# Films with (0001) faces that contain cobalt: net spin moment per atom and mean nearest-neighbour distance

Below are 9 films with (0001) faces that contain cobalt. For each, net spin moment per atom and mean nearest-neighbour distance were computed with PBE in Quantum ESPRESSO.

| crystal | crystal structure | film | net moment per atom (μB) | mean nearest-neighbour distance (Å) |
|---|---|---|---|---|
| Fe3Co2(0001) | – | 8 Å, Co at the surface | 2.32 | 2.3651 |
| Fe3CoNi(0001) | – | 8 Å, Ni at the surface | 2.12 | 2.3828 |
| Fe3CoPt(0001) | – | 8 Å, Pt at the surface | 2.12 | 2.4450 |
| Co(0001) | hcp | 10.1 Å | 1.71 | 2.4466 |
| FeCo2(0001) | CdI2 type | 12.3 Å | 2.00 | 2.4946 |
| FeCoPt(0001) | – | 12 Å, Pt at the surface | 1.57 | 2.4967 |
| MgCoCu(0001) | – | 13 Å, Mg at the surface | 0.51 | 2.5201 |
| CoCuAu(0001) | – | 13 Å, Au at the surface | 0.57 | 2.5201 |
| CoCu2(0001) | – | 13 Å, Cu at the surface | 0.54 | 2.5201 |

Sort the rows by mean nearest-neighbour distance, and the net spin moment per atom mostly falls. Exceptions exist. Take FeCo2(0001): its mean nearest-neighbour distance, 2.4946 Å, is larger than that of Co(0001), 2.4466 Å. Yet its net spin moment per atom, 2.00 μB, is larger than that of Co(0001), 1.71 μB. The crystals that contain copper, 3 of them, have a mean net spin moment per atom of 0.54 μB. For those that do not, it is 1.97 μB.